Computed mean nearest-neighbour distance and density for crystals of space group P4/mbm

Below are 10 crystals of space group P4/mbm with their mean nearest-neighbour distance and density, each calculated with PET-MAD-S 1.6 using UPET.

```
crystal   mean nearest-neighbour distance (Å)  density (g/cm³)
RbAsTe2                                  3.02            4.694
Tl3SiF7                                  2.11            7.118
V3B2                                     2.08            5.910
Th3Al2                                   3.00            9.003
La2Pd2Pb                                 2.96            9.008
Sr2MgWO6                                 2.05            6.279
NaAsTe2                                  2.94            4.983
La2CdPd2                                 2.96            8.101
Mo3B2                                    2.19            8.989
Ta3Ru5B2                                 2.33           13.416
```

In this table, Ta3Ru5B2 has the highest density, at 13.416 g/cm³, and RbAsTe2 the lowest, at 4.694 g/cm³. We see no clear trend linking the mean nearest-neighbour distance to the density in this set. Taking only the 3 crystals that contain boron, the mean density is 9.438 g/cm³. The remaining crystals average 7.027 g/cm³. For La2Pd2Pb and NaAsTe2, the mean nearest-neighbour distance hardly differs (2.96 Å against 2.94 Å), whereas the density does (9.008 g/cm³ against 4.983 g/cm³).